The table below collects the minimum direct gap and effective electron mass for 17 crystals of space group R3 that contain oxygen, computed with r2SCAN in VASP. As for the mean atomic mass, that's read straight off the formula rather than computed.

| crystal | mean atomic mass (u) | minimum direct gap (eV) | electron mass (mₑ) |
|---|---|---|---|
| YSc2AlO6 | 30 | 5.13 | 3.756 |
| TaNbAg2O6 | 59 | 2.34 | 0.761 |
| LiTiSnBiO6 | 48 | 2.64 | 0.902 |
| MgCdGeSnO6 | 42 | 2.33 | 0.256 |
| GaIn3O6 | 51 | 2.11 | 0.195 |
| AlGa2InO6 | 38 | 3.62 | 0.276 |
| BaSrScSbO6 | 49 | 4.34 | 0.585 |
| Na2TaNbO6 | 42 | 3.27 | 0.752 |
| LuYAl2O6 | 41 | 4.94 | 0.504 |
| LaLuYScO6 | 54 | 4.42 | 0.620 |
| Al2GaInO6 | 33 | 4.16 | 0.317 |
| Li2HfTeO6 | 42 | 4.33 | 0.767 |
| KNaNb2O6 | 34 | 2.80 | 0.801 |
| YAl3O6 | 27 | 5.89 | 0.472 |
| Li2ZrSeO6 | 28 | 3.15 | 0.812 |
| ScGa2InO6 | 40 | 3.65 | 0.308 |
| CsCdP3O6 | 39 | 3.84 | 0.919 |

If we look down the effective electron mass column, YSc2AlO6 has the largest effective electron mass, 3.756 mₑ, while GaIn3O6 has the smallest effective electron mass, 0.195 mₑ. Sorting these crystals by minimum direct gap tells us nothing clear about their effective electron mass. Here's one grouping: 4 crystals that contain yttrium, with a mean effective electron mass of 1.338 mₑ, and the others, with a mean of 0.589 mₑ.